## Crystals that contain silicon: calculated formation energy, mean nearest-neighbour distance, maximum zone-centre phonon frequency without LO shift and bulk modulus

We calculated the formation energy, mean nearest-neighbour distance, maximum zone-centre phonon frequency without LO shift and bulk modulus of 8 crystals that contain silicon at the SevenNet-l3i5 level with SevenNet 0.13.0. The values are listed in the table below.

```
crystal      structure  formation energy (eV/atom)  mean nearest-neighbour distance (Å)  max. phonon at Γ, no LO shift (cm⁻¹)  bulk modulus (GPa)
Si2GeSnO8           Pm                     -2.0172                               1.8500                                   872               233.9
Zr3SiC4          P-43m                     -0.0747                               2.0657                                   734               139.1
TaW3Si8           Pmmm                     -0.3755                               2.6280                                   464               212.6
Si7Ge3Pb2           Cm                      0.1801                               2.4865                                   461                56.3
Ni4Si3Ge          P2_1                     -0.3685                               2.3719                                   373               168.6
Co3PtSi8          Cmmm                     -0.4899                               2.3141                                   373               163.0
Nb2CoNiSi2        R-3m                     -0.2456                               2.3874                                   354               173.4
Zr4PdPt3Si4         Pm                     -1.1263                               2.5896                                   334               174.5
```

On the whole, the formation energy tends to be lower where the bulk modulus is higher. A comparison of Nb2CoNiSi2 and Co3PtSi8 runs against this tendency. Nb2CoNiSi2 has the higher bulk modulus of the two (173.4 GPa against 163.0 GPa), while its formation energy (-0.2456 eV/atom) is higher than that of Co3PtSi8 (-0.4899 eV/atom). A similar bulk modulus does not imply a similar formation energy: Nb2CoNiSi2 and Zr4PdPt3Si4 have a bulk modulus of 173.4 GPa and 174.5 GPa respectively, whereas their formation energies are -0.2456 eV/atom and -1.1263 eV/atom. Across the table, the formation energy is highest for Si7Ge3Pb2 (0.1801 eV/atom) and lowest for Si2GeSnO8 (-2.0172 eV/atom).